With PET-OMat-S in UPET 0.3.1, the elastic constant C33 and Young's modulus were calculated for 8 crystals of space group P3m1. The results are listed in the table.

```
crystal,C33 (GPa),Young's modulus (GPa)
Zn2CdTeS2,103,54
Ca2PH,35,23
Ga3CoCu,247,150
MgZnSe2,89,52
Al4In2As5P,112,44
Ag2RhIr,238,159
CoNiMo,382,142
CdGeAsN,139,78
```

The Young's modulus ranges from 23 GPa for Ca2PH to 159 GPa for Ag2RhIr. In most cases, a higher Young's modulus goes with a higher elastic constant C33. Exceptions may occur. Against this tendency, the elastic constant C33 of Ag2RhIr (238 GPa) is lower than that of CoNiMo (382 GPa), although Ag2RhIr has a higher Young's modulus (159 GPa against 142 GPa).